Table of change in volume per atom and substitution energy for point defects in crystals that contain strontium

In this exercise we look at 13 point defects in crystals that contain strontium. Their change in volume per atom and substitution energy were calculated with PET-MAD-S 1.6, using UPET, and are listed in the table.

| crystal | crystal structure | defect | change in volume (%) | substitution energy (eV) |
|---|---|---|---|---|
| SrCaTi2O6 | I-42m | Pb-doped, cell of 40 atoms | 0.27 | 4.713 |
| SrPd2Ge2 | I4/mmm | Si-doped, cell of 25 atoms | −0.75 | −0.137 |
| SrAlGeH | P3m1 | Hg-doped, cell of 72 atoms | 0.47 | 0.797 |
| Sr3Ge2As4 | P2_1/c | S-doped, cell of 36 atoms | −0.49 | −1.255 |
| SrGa2 | P6/mmm | Ca-doped, cell of 24 atoms | −1.19 | 0.086 |
| SrPdP | P6_3/mmc | As-doped, cell of 24 atoms | 1.02 | 0.099 |
| SrLi2GeS4 | I-42m | Ga-doped, +0.8% biaxial strain in the (001) plane, cell of 32 atoms | 0.11 | 0.119 |
| SrPtAs | P6_3/mmc | Pb-doped, cell of 24 atoms | 2.55 | 1.382 |
| Ba3SrSi8 | C2/m | In-doped, cell of 36 atoms | 1.73 | −0.087 |
| SrPt2Si | P6_222 | La-doped, cell of 36 atoms | −0.03 | −0.721 |
| BaSrIn2O5 | Cc | Pb-doped, cell of 36 atoms | −0.63 | 4.133 |
| Sr2Cu3O5 | Cmmm | In-doped, cell of 40 atoms | 2.20 | −0.522 |
| Sr2InPd2 | C2/c | Ag-doped, cell of 30 atoms | −0.87 | 0.754 |

In this table, no clear link between the substitution energy and the change in volume per atom can be seen.